The table below lists the shear modulus, longitudinal speed of sound and heat capacity at 300 K of 13 crystals of space group P-4m2 that contain antimony, calculated with PET-OMAD-S in UPET. No calculation is involved in the mean atomic mass, which is obtained from the formula of each crystal.

| crystal | shear modulus (GPa) | mean atomic mass (u) | longitudinal speed of sound (km/s) | isobaric heat capacity at 300 K (J/(K·mol of atoms)) |
|---|---|---|---|---|
| B2SbP | 91.17 | 43.6 | 7.07 | 17.2 |
| Al2SbP | 33.40 | 51.7 | 5.58 | 21.9 |
| Mg2Cu2SnSb | 38.63 | 69.4 | 4.51 | 24.3 |
| Al3GaSb4 | 28.44 | 79.7 | 4.32 | 23.1 |
| Sc2NiPdSb2 | 53.75 | 83.1 | 4.99 | 23.8 |
| Mg2AgPdSb2 | 25.77 | 84.4 | 3.97 | 24.5 |
| Nb2FeRuSb2 | 68.30 | 97.7 | 5.42 | 23.5 |
| Mg2AgAuSb2 | 18.26 | 99.5 | 3.50 | 24.8 |
| Ga3InSb4 | 23.53 | 101.4 | 3.71 | 24.0 |
| In2SbAs | 21.59 | 106.6 | 3.62 | 24.1 |
| GaInSb2 | 22.72 | 107.0 | 3.60 | 24.0 |
| YScPt2Sb2 | 53.30 | 127.9 | 4.35 | 24.3 |
| LuYPt2Sb2 | 52.85 | 149.6 | 4.00 | 24.4 |

At 7.07 km/s, B2SbP has the highest longitudinal speed of sound in the table, and Mg2AgAuSb2, at 3.50 km/s, has the lowest. In most cases, a crystal with a higher shear modulus than another also has the higher longitudinal speed of sound of the two. Against this tendency, the longitudinal speed of sound of YScPt2Sb2 is lower than that of Al2SbP, 4.35 km/s as opposed to 5.58 km/s, even though YScPt2Sb2 has the higher shear modulus of the two (53.30 GPa as opposed to 33.40 GPa).